For 21 crystals that contain phosphorus, the volume per atom, maximum zone-centre phonon frequency without LO shift and band gap were calculated with PBE+D3(BJ), using VASP, and the results are collected in the following table. Unlike the other quantities, the mean atomic mass is not calculated but derived from the chemical formula.

```
crystal,structure,volume per atom (Å³),"max. phonon at Γ, no LO shift (cm⁻¹)",mean atomic mass (u),band gap (eV)
Hg2PI,P3m1,31.8,290,139.8,0.000
SnPbSbP,R3m,35.9,348,119.7,0.375
HfPI,P3m1,26.1,306,112.1,1.489
SnPbP2,P3m1,30.2,362,97.0,0.459
AlTlAsP,P3m1,24.9,375,84.3,0.000
Zn2PI,R3m,25.2,351,72.2,0.861
WMoP2Cl2,P-6m2,17.0,339,68.8,0.000
AsPSe3,C2/m,21.8,334,68.6,0.254
CuSbPCl,P3m1,20.4,321,62.9,0.436
Ga2PBr,R3m,26.0,384,62.6,1.229
GaInP2,P-4m2,22.8,339,61.6,0.954
AlInPCl,R3m,22.8,379,52.1,0.474
Be2PI,P3m1,19.7,687,44.0,1.534
Al2PBr,R3m,25.6,482,41.2,0.665
AsPS3,C2/m,19.5,436,40.4,0.532
Al2AsP,R3m,21.5,424,40.0,1.344
Mg2PBr,R3m,26.5,409,39.9,0.457
TaPF8,Cmmm,15.6,667,36.4,2.487
P4SeS5,Cm,19.1,443,36.3,0.000
AlPS4,P-42c,23.3,583,31.0,2.419
AlPS4,P222,24.4,586,31.0,2.506
```

Of the crystals listed, Be2PI has the highest maximum zone-centre phonon frequency without LO shift, at 687 cm⁻¹, and Hg2PI the lowest maximum zone-centre phonon frequency without LO shift, at 290 cm⁻¹. In general, the mean atomic mass decreases as the maximum zone-centre phonon frequency without LO shift increases, although the correspondence is not strict.

One departure concerns SnPbP2 and CuSbPCl. With a maximum zone-centre phonon frequency without LO shift of 362 cm⁻¹, SnPbP2 exceeds CuSbPCl (321 cm⁻¹), while its mean atomic mass, at 97.0 u, is higher than that of CuSbPCl, at 62.9 u. Another such case is that of Be2PI and P4SeS5. The maximum zone-centre phonon frequency without LO shift of Be2PI, 687 cm⁻¹, is higher than that of P4SeS5, 443 cm⁻¹, whereas the mean atomic mass of Be2PI (44.0 u) is higher than that of P4SeS5 (36.3 u). For SnPbSbP and Zn2PI the maximum zone-centre phonon frequency without LO shift is practically the same (348 cm⁻¹ and 351 cm⁻¹), whereas the mean atomic mass is not (119.7 u and 72.2 u). The band gaps reported here were obtained with PBE+D3(BJ), which usually gives values smaller than measured ones.